# Data for crystals of four elements: calculated formation energy, band gap, effective electron mass and density

Listed here are 9 crystals of four elements with their formation energy, band gap, effective electron mass and density. These are calculated values, obtained with r2SCAN in the unnamed code, not measurements.

```
crystal      structure  formation energy (eV/atom)  band gap (eV)  electron mass (mₑ)  density (g/cm³)
CaZrAl2O6       P4/mmm                     −3.2191            2.2               0.641              4.8
CsBa2AsBr2       P-6m2                     −1.9097            1.4               0.354              4.3
Ti2AlPd2P          R3m                     −0.6839            0.7               1.852              6.0
MgSc2HfO6        P-3m1                     −3.4283            3.6               0.972              5.3
Ba3Zr2HfO9       P-3m1                     −3.6180            3.9               0.513              6.9
Cs3SnPb2Br9      P-3m1                     −1.5520            1.5               0.202              4.4
Zn3Al2SnO8          Cm                     −2.2483            2.3               0.302              5.5
Y2InCu3O6         C2/m                     −2.1542            2.2               0.749              5.4
Li2TaAsO6           R3                     −2.2778            3.5               0.726              6.4
```

The largest band gap in the table belongs to Ba3Zr2HfO9 (3.9 eV). The smallest band gap belongs to Ti2AlPd2P (0.7 eV). As a rule, crystals with a higher formation energy have a smaller band gap, though the tendency is not strict.

Compare Zn3Al2SnO8 with CaZrAl2O6: the formation energy of Zn3Al2SnO8 is higher (−2.2483 eV/atom against −3.2191 eV/atom), while its band gap is larger (2.3 eV against 2.2 eV). This runs against the tendency. Averaged over the 6 crystals that contain oxygen, the band gap is 3.0 eV, compared with 1.2 eV for the rest.